For 10 films that contain iron, the work function and maximum atomic spin moment were calculated with r2SCAN, using the unnamed code. The results are given in the table below. The structures entering these calculations were taken from an earlier relaxation with PBE.

| crystal | crystal structure | film | work function (eV) | max. spin moment of an atom (μB) |
|---|---|---|---|---|
| Fe3Ge(111) | Cu3Au type | 10.5 Å | 4.70 | 2.81 |
| GaFe3(111) | Cu3Au type | 6.3 Å | 4.76 | 2.86 |
| Fe3Co(010) | Cmmm | 6.0 Å | 4.88 | 2.99 |
| Al2Fe3Ni5(101) | – | 10 Å, Al at the surface | 4.73 | 3.01 |
| FeCu4(10-11) | R-3m | 8.8 Å | 4.47 | 3.05 |
| Fe2Ni(001) | I4/mmm | 22.2 Å | 4.70 | 3.06 |
| FeNi(100) | C2/m | 8.3 Å | 4.86 | 3.10 |
| FeCuSeO(11-20) | P3m1 | 7.0 Å | 5.38 | 3.48 |
| MnFe2Co(010) | Imm2 | 4.0 Å | 4.70 | 3.69 |
| Mn2Fe5Ni7(001) | – | 9 Å, Mn at the surface | 3.91 | 3.99 |

There is no clear tendency linking the work function to the maximum atomic spin moment here.